Crystals of three elements: formation energy, bulk modulus and Young's modulus

Here are 9 crystals of three elements, each with its formation energy, bulk modulus and Young's modulus. None of these numbers is measured. They come from r2SCAN calculations that I ran in VASP 6.6.1.

<table>
<tr><th>crystal</th><th>formation energy (eV/atom)</th><th>bulk modulus (GPa)</th><th>Young's modulus (GPa)</th></tr>
<tr><td>CsSnCl3 (cubic perovskite)</td><td>-1.6145</td><td>26.2</td><td>29.00</td></tr>
<tr><td>LaTlTe2 (R-3m)</td><td>-1.3597</td><td>30.6</td><td>43.48</td></tr>
<tr><td>Pb2TeSe (P4/mmm)</td><td>-0.5619</td><td>47.8</td><td>69.57</td></tr>
<tr><td>Al3P2N (P3m1)</td><td>-0.7329</td><td>107.9</td><td>141.59</td></tr>
<tr><td>Rh3Si2Se2 (R-3m)</td><td>-0.2071</td><td>133.3</td><td>168.56</td></tr>
<tr><td>MgGeN2 (R3m)</td><td>-0.5444</td><td>147.5</td><td>188.71</td></tr>
<tr><td>ZrNbC2 (P-3m1)</td><td>-0.8858</td><td>269.0</td><td>480.00</td></tr>
<tr><td>TiCr3N4 (Pm-3m)</td><td>-1.0948</td><td>274.8</td><td>471.50</td></tr>
<tr><td>RuWO4 (P-42_1m)</td><td>-1.7853</td><td>280.2</td><td>281.42</td></tr>
</table>

I see a general tendency for the bulk modulus to be higher when the Young's modulus is higher. It is a tendency, not a law. The rule does not hold for ZrNbC2 compared with RuWO4. Its Young's modulus is higher (480.00 GPa versus 281.42 GPa), but its bulk modulus is lower (269.0 GPa versus 280.2 GPa). The highest Young's modulus in the table belongs to ZrNbC2, at 480.00 GPa, and the lowest to CsSnCl3, at 29.00 GPa.